A table of point defects in crystals that contain aluminium with their maximum gap near the Fermi level and maximum shift of a host atom

The table lists 12 point defects in crystals that contain aluminium with their maximum gap near the Fermi level and maximum shift of a host atom. All values were calculated with PBEsol in GPAW.

| crystal | crystal structure | defect | max. gap near the Fermi level (eV) | max. shift of a host atom (Å) |
|---|---|---|---|---|
| AlGa4As5 | Imm2 | Ga-on-As antisite (next to 4 Ga), cell of 30 atoms | 0.2 | 0.08 |
| Al2Ga3In2As7 | Cm | In-on-Al antisite (site 2 of 2), cell of 28 atoms | 0.4 | 0.14 |
| Al2CdSe4 | spinel | Al interstitial, cell of 29 atoms | 0.4 | 1.87 |
| Al3AsP2 | Imm2 | P interstitial, cell of 31 atoms | 0.7 | 1.02 |
| Al2SbAs | Cm | As-on-Sb antisite (site 3 of 3), cell of 24 atoms | 0.8 | 0.13 |
| Al6As5P | P3m1 | Al vacancy (site 6 of 6), cell of 47 atoms | 0.8 | 0.13 |
| AlGaIn2S6 | R3 | Al-on-In antisite (site 2 of 2), cell of 30 atoms | 0.9 | 0.16 |
| AlAs | wurtzite | Al interstitial, cell of 49 atoms | 0.9 | 0.10 |
| AlGa2As3 | Imm2 | Al-on-Ga antisite, cell of 30 atoms | 1.0 | 0.01 |
| GaAlAs2 | Cm | Li interstitial, cell of 37 atoms | 1.0 | 0.06 |
| GaAlP2 | P-4m2 | Ga-on-Al antisite, cell of 32 atoms | 1.5 | 0.01 |
| ScAl2InO6 | R3 | In-on-Sc antisite, cell of 40 atoms | 3.4 | 0.07 |

Crystals with a larger maximum shift of a host atom tend to have a smaller maximum gap near the Fermi level. The rule is not strict. Compare the Al-on-In antisite in AlGaIn2S6 and the Ga-on-As antisite in AlGa4As5. The Al-on-In antisite in AlGaIn2S6 has the larger maximum shift of a host atom, 0.16 Å against 0.08 Å. But its maximum gap near the Fermi level, 0.9 eV, is larger than the 0.2 eV of the Ga-on-As antisite in AlGa4As5. The largest maximum gap near the Fermi level belongs to the In-on-Sc antisite in ScAl2InO6, with 3.4 eV. The smallest maximum gap near the Fermi level belongs to the Ga-on-As antisite in AlGa4As5, with 0.2 eV. The mean maximum gap near the Fermi level is 0.7 eV for the 8 crystals that contain arsenic, and 1.6 eV for the rest.